This table covers 15 crystals of two elements. The elastic constant C11, longitudinal speed of sound and Young's modulus shown for each were calculated with PET-MAD-S 1.6, with UPET as the code.

```
crystal              C11 (GPa)  longitudinal speed of sound (km/s)  Young's modulus (GPa)
TlCl (CsCl type)            46                                 2.4                   28.4
PbTe (rock salt)           104                                 2.9                   51.4
LaBi (rock salt)            98                                 3.0                   58.1
LuAu (CsCl type)           130                                 3.1                   83.0
NaAu2 (cubic Laves)         99                                 3.1                   73.6
SrGa2 (P6/mmm)             111                                 4.3                   83.4
Cu3W4 (P6/mmm)             387                                 4.6                  219.7
HfS (WC type)              246                                 5.3                  255.7
WN (WC type)               556                                 5.7                  356.2
NbAs (I4_1md)              257                                 5.8                  217.4
CaAl2 (P6/mmm)             134                                 6.5                   91.7
NbS (NiAs type)            232                                 6.6                  228.4
ScF3 (ReO3 type)           247                                 7.7                  110.7
YB6 (Pm-3m)                442                                 8.8                  239.4
SiC (P6_3mc)               458                                11.6                  403.8
```

On the whole, the Young's modulus goes up with the longitudinal speed of sound: where the longitudinal speed of sound is higher, the Young's modulus is mostly higher too. The trend does not hold for ScF3 and HfS. The longitudinal speed of sound is 7.7 km/s for ScF3 and 5.3 km/s for HfS, while the Young's modulus is 110.7 GPa for ScF3, which is lower than the 255.7 GPa of HfS.